## Crystals of four elements: band gap on the k-point mesh and formation energy

The band gap on the k-point mesh and formation energy of 9 crystals of four elements follow. They were calculated with VASP 6.6.1, using PBE+U. Gaps under 0.1 eV are given as zero.

```json
[
  {"crystal": "Li4MnTeO6", "structure": "C2", "gap on the k-point mesh (eV)": 1.7, "formation energy (eV/atom)": -2.107},
  {"crystal": "GdAl4Ga4Cu4", "structure": "I4/mmm", "gap on the k-point mesh (eV)": 0.0, "formation energy (eV/atom)": -0.270},
  {"crystal": "Cr2CdB2O7", "structure": "Pmn2_1", "gap on the k-point mesh (eV)": 1.6, "formation energy (eV/atom)": -2.288},
  {"crystal": "Cr3Bi2SbO9", "structure": "C2/m", "gap on the k-point mesh (eV)": 2.2, "formation energy (eV/atom)": -1.975},
  {"crystal": "NdFe3Co4O12", "structure": "P1", "gap on the k-point mesh (eV)": 0.5, "formation energy (eV/atom)": -1.655},
  {"crystal": "Mn2BiSb3O8", "structure": "Ama2", "gap on the k-point mesh (eV)": 1.6, "formation energy (eV/atom)": -1.818},
  {"crystal": "BaMn2Ge2O7", "structure": "Cmcm", "gap on the k-point mesh (eV)": 2.3, "formation energy (eV/atom)": -2.371},
  {"crystal": "KV2NiO7", "structure": "P2/c", "gap on the k-point mesh (eV)": 0.3, "formation energy (eV/atom)": -2.035},
  {"crystal": "RbZrCoF7", "structure": "Cmcm", "gap on the k-point mesh (eV)": 3.2, "formation energy (eV/atom)": -3.402}
]
```

In most cases a larger band gap on the k-point mesh goes with a lower formation energy. This is a tendency, not a law. Compare Cr3Bi2SbO9 and Cr2CdB2O7. The band gap on the k-point mesh of Cr3Bi2SbO9 is larger: 2.2 eV against 1.6 eV. But its formation energy is higher: -1.975 eV/atom against -2.288 eV/atom.